Table entries give the densities of states near the Fermi level for 9 crystals of four elements. These values come from PBEsol+D3(BJ) calculations carried out in Quantum ESPRESSO. The crystal structures had been relaxed with PBEsol before these calculations. The mean atomic mass is not a calculated result. It follows directly from the chemical formula.

```
crystal,DOS within 0.2 eV of the Fermi level (states/eV per atom),mean atomic mass (u)
Al4AsPN2 (Pm),0.09,30.23
ZnAlAuO4 (R3m),0.31,50.48
AlAuHgO4 (R3m),0.31,69.79
GaInSbN (R3m),0.24,80.08
LiCuAgS2 (I-4m2),0.55,48.50
GaInSbN (P3m1),0.20,80.08
Na3SbAs2Cl2 (Fmm2),0.38,51.43
In4AsPN2 (Pm),0.16,74.15
Ga4AsPN2 (Pm),0.11,51.60
```

The density of states near the Fermi level ranges from 0.09 states/eV per atom for Al4AsPN2 to 0.55 states/eV per atom for LiCuAgS2. In this table, the mean atomic mass and the density of states near the Fermi level show no clear relation. A mean density of states near the Fermi level of 0.16 states/eV per atom is found for the 5 crystals that contain nitrogen. The rest of the table gives a mean of 0.39 states/eV per atom. Na3SbAs2Cl2 and Ga4AsPN2 have nearly the same mean atomic mass, at 51.43 u and 51.60 u. Their densities of states near the Fermi level, however, differ clearly: 0.38 states/eV per atom and 0.11 states/eV per atom. The density of states near the Fermi level increases at every step of the series Al4AsPN2 0.09 states/eV per atom, Ga4AsPN2 0.11 states/eV per atom, In4AsPN2 0.16 states/eV per atom.

The calculations leave open whether all of these crystals can be made. Some exist only on paper.